**Computed defect formation energy, density of states near the Fermi level and maximum shift of a host atom of germanium vacancies**

We run PBEsol calculations in Quantum ESPRESSO on 14 germanium vacancies and collect their defect formation energy, density of states near the Fermi level and maximum shift of a host atom in the table below.

```
crystal      crystal structure                                                defect  defect formation energy (eV)  DOS within 0.4 eV of the Fermi level (states/eV per atom)  max. shift of a host atom (Å)
Si3Ge4Sn                   R3m            Ge vacancy (site 1 of 4), cell of 31 atoms                           2.5                                                      0.178                          1.918
Ge5Sn                     P3m1            Ge vacancy (site 4 of 5), cell of 23 atoms                           2.2                                                      0.245                          1.045
Zn3Al2Ge3N8               Cmm2            Ge vacancy (site 2 of 2), cell of 31 atoms                           4.5                                                      0.130                          0.994
Si4Ge3C                  P-43m                          Ge vacancy, cell of 31 atoms                           1.7                                                      0.244                          0.500
Si3Ge3C2                  P3m1            Ge vacancy (next to 1 C), cell of 31 atoms                          -0.9                                                      0.150                          0.491
SrCu2Ge2                I4/mmm                          Ge vacancy, cell of 24 atoms                           2.0                                                      0.367                          0.397
Si4GeC3                   Pmm2                          Ge vacancy, cell of 31 atoms                           0.4                                                      0.091                          0.373
TiPdGe                   P-62m  Ge vacancy (next to 6 Pd and 3 Ti), cell of 26 atoms                           1.6                                                      0.669                          0.327
LaCu2Ge2                I4/mmm                          Ge vacancy, cell of 24 atoms                           2.3                                                      0.356                          0.242
W2Ge3                   I4/mmm           Ge vacancy (14-fold site), cell of 24 atoms                           1.9                                                      0.580                          0.215
MoSiGe                    I4mm                          Ge vacancy, cell of 26 atoms                           2.8                                                      0.394                          0.183
NbGe2                   P6_222                          Ge vacancy, cell of 26 atoms                           1.3                                                      0.386                          0.168
Si3Ge                     R-3m                          Ge vacancy, cell of 31 atoms                           3.3                                                      0.496                          0.094
Cr3Ge                    Pm-3n                          Ge vacancy, cell of 31 atoms                           2.7                                                      0.722                          0.087
```

If we compare any two crystals, the one with the larger maximum shift of a host atom most often has the lower density of states near the Fermi level. Take the Ge vacancy in Ge5Sn and the Ge vacancy in Si4GeC3. The maximum shift of a host atom of the Ge vacancy in Ge5Sn is larger, 1.045 Å against 0.373 Å, but its density of states near the Fermi level, 0.245 states/eV per atom, is higher than that of the Ge vacancy in Si4GeC3, 0.091 states/eV per atom. If we scan the density of states near the Fermi level column, the Ge vacancy in Cr3Ge comes out on top and the Ge vacancy in Si4GeC3 ends up at the bottom.

The defects are neutral, and their energies are for atoms exchanged with the pure elements.